# Calculated density of states near the Fermi level and work function for films with (100) faces

For 6 films with (100) faces, we calculated the density of states near the Fermi level and work function with SCAN+rVV10, using VASP. The results are collected in the following table. The atomic positions and cell shapes were relaxed with r2SCAN first.

```
crystal,crystal structure,film,DOS within 0.2 eV of the Fermi level (states/eV per atom),work function (eV)
Ba2IrO4(100),I4/mmm,10.0 Å,0.5,3.2
CaNiGe(100),P4/nmm,12.4 Å,0.7,3.4
YPd2Ge2(100),I4/mmm,8.4 Å,0.5,4.4
In3SbTe2(100),Immm,8.6 Å,0.3,4.6
WP2(100),C2/m,11.1 Å,0.4,4.8
Cd2TeSe(100),P4/nmm,6.2 Å,0.3,5.0
```

The density of states near the Fermi level and the work function tend to move in opposite directions: where the density of states near the Fermi level is higher, the work function is usually smaller. This does not hold for CaNiGe(100) and Ba2IrO4(100). The density of states near the Fermi level of CaNiGe(100) is higher (0.7 states/eV per atom against 0.5 states/eV per atom), but its work function of 3.4 eV is larger than the 3.2 eV of Ba2IrO4(100). The largest work function in the table belongs to Cd2TeSe(100), with 5.0 eV, and the smallest to Ba2IrO4(100), with 3.2 eV.